Computed substitution energy and distance to the site's neighbours for point defects in crystals that contain gallium

For 14 point defects in crystals that contain gallium, we calculated the substitution energy and distance to the site's neighbours with SevenNet-l3i5, using SevenNet 0.13.0. The results are collected in the table below.

<table>
<tr><th>crystal</th><th>crystal structure</th><th>defect</th><th>substitution energy (eV)</th><th>mean distance to neighbours (Å)</th></tr>
<tr><td>LaYAlGaO6</td><td>R3</td><td>Cd-doped, cell of 40 atoms</td><td>7.0</td><td>2.215</td></tr>
<tr><td>Sr2TaGaO6</td><td>I4/m</td><td>N-doped, cell of 30 atoms</td><td>4.9</td><td>1.936</td></tr>
<tr><td>SrGa2Te4</td><td>Cccm</td><td>Ag-doped, cell of 28 atoms</td><td>3.6</td><td>3.684</td></tr>
<tr><td>GaN</td><td>wurtzite</td><td>Ni-doped, cell of 36 atoms</td><td>3.4</td><td>1.985</td></tr>
<tr><td>AlGaCl6</td><td>–</td><td>Hg-doped, sheet, cell of 32 atoms</td><td>2.4</td><td>2.663</td></tr>
<tr><td>AlGaInP3</td><td>P3m1</td><td>Hg-doped, cell of 24 atoms</td><td>1.8</td><td>2.555</td></tr>
<tr><td>GaBO3</td><td>R-3c</td><td>Si-doped, cell of 40 atoms</td><td>1.4</td><td>1.680</td></tr>
<tr><td>GaFe</td><td>CsCl type</td><td>Li-doped, cell of 32 atoms</td><td>1.0</td><td>2.555</td></tr>
<tr><td>Ga2In2Sb3As</td><td>Cm</td><td>Al-doped, cell of 32 atoms</td><td>-0.1</td><td>2.678</td></tr>
<tr><td>GaCuTe2</td><td>R-3m</td><td>Pb-doped, cell of 28 atoms</td><td>-0.1</td><td>3.109</td></tr>
<tr><td>Ga4InAs5</td><td>R3m</td><td>Mg-doped, cell of 40 atoms</td><td>-0.3</td><td>2.589</td></tr>
<tr><td>GaIn2P3</td><td>I-4m2</td><td>S-doped, cell of 30 atoms</td><td>-0.7</td><td>2.634</td></tr>
<tr><td>GaCo</td><td>CsCl type</td><td>Si-doped, cell of 32 atoms</td><td>-0.7</td><td>2.418</td></tr>
<tr><td>AlGa5P3N3</td><td>P3m1</td><td>O-doped, cell of 48 atoms</td><td>-1.9</td><td>2.210</td></tr>
</table>

Comparing the distance to the site's neighbours with the substitution energy, no clear trend emerges across these crystals. Cd-doped LaYAlGaO6 (2.215 Å) and O-doped AlGa5P3N3 (2.210 Å) match closely in distance to the site's neighbours. Their substitution energy, however, is 7.0 eV and -1.9 eV, respectively. The distance to the site's neighbours is largest for Ag-doped SrGa2Te4 (3.684 Å) and smallest for Si-doped GaBO3 (1.680 Å). The energies below are for neutral defects, where atoms are exchanged with the pure elements.